Computed minimum direct gaps of crystals of space group I-4m2

Collected below are the minimum direct gaps of 9 crystals of space group I-4m2, obtained from mBJ calculations carried out with VASP. The crystal structures had been relaxed beforehand with PBEsol. As for the mean atomic mass, it follows from the formula alone and is not a product of the calculations.

| crystal | minimum direct gap (eV) | mean atomic mass (u) |
|---|---|---|
| HfSi2GeO8 | 3.086 | 36 |
| Zn3SeS2 | 3.335 | 57 |
| In3AsP2 | 1.241 | 80 |
| Mg3ZnCd4Te8 | 2.312 | 101 |
| Si2GeSnO8 | 3.261 | 31 |
| Al2InP3 | 2.567 | 44 |
| Zn4CdSe5 | 2.563 | 77 |
| YNbO4 | 3.238 | 41 |
| SnSiO4 | 4.570 | 35 |

A higher mean atomic mass generally goes along with a smaller minimum direct gap in this table. The tendency is not without exceptions. Thus Zn3SeS2 has a higher mean atomic mass than HfSi2GeO8 (57 u against 36 u), yet its minimum direct gap is larger: 3.335 eV compared with 3.086 eV. Taken together, the 4 crystals that contain oxygen reach a mean minimum direct gap of 3.539 eV. For the remaining crystals the mean is 2.404 eV. Of the crystals listed, SnSiO4 has the largest minimum direct gap, at 4.570 eV, and In3AsP2 the smallest, at 1.241 eV. Whether every crystal listed here can actually be made is not something such calculations reveal, and some are known only on paper.